**Defect formation energy and maximum gap near the Fermi level, calculated for point defects in crystals that contain chromium**

For each of 7 point defects in crystals that contain chromium, the table gives the defect formation energy and maximum gap near the Fermi level as calculated with PBE in Quantum ESPRESSO 7.5.

```
crystal	crystal structure	defect	defect formation energy (eV)	max. gap near the Fermi level (eV)
K3NaCr2O8	P-3m1	Cr vacancy, cell of 27 atoms	14.559	1.8
CrF3	R-3c	Cr interstitial, cell of 33 atoms	13.042	0.6
Cr4AlCuS8	F-43m	S vacancy (next to 1 Al and 3 Cr), cell of 27 atoms	3.354	0.3
KCrS2	R-3m	S vacancy, cell of 27 atoms	3.100	0.6
NaCrSeS	R3m	S vacancy, cell of 27 atoms	3.093	0.5
CrSiTe3	–	Cr-on-Si antisite, sheet, cell of 30 atoms	1.192	0.3
Cr2MoSi6	C222	Cr-on-Mo antisite, cell of 36 atoms	0.257	0.2
```

On the whole, the maximum gap near the Fermi level rises with the defect formation energy. Compare the S vacancy in Cr4AlCuS8 with the S vacancy in NaCrSeS: the defect formation energy is 3.354 eV against 3.093 eV, so higher for the S vacancy in Cr4AlCuS8, while the maximum gap near the Fermi level of the S vacancy in Cr4AlCuS8 is smaller, 0.3 eV against 0.5 eV. Values of maximum gap near the Fermi level range from 0.2 eV for the Cr-on-Mo antisite in Cr2MoSi6 to 1.8 eV for the Cr vacancy in K3NaCr2O8. Energies are given for neutral defects, taking the pure elements as the source and sink of atoms.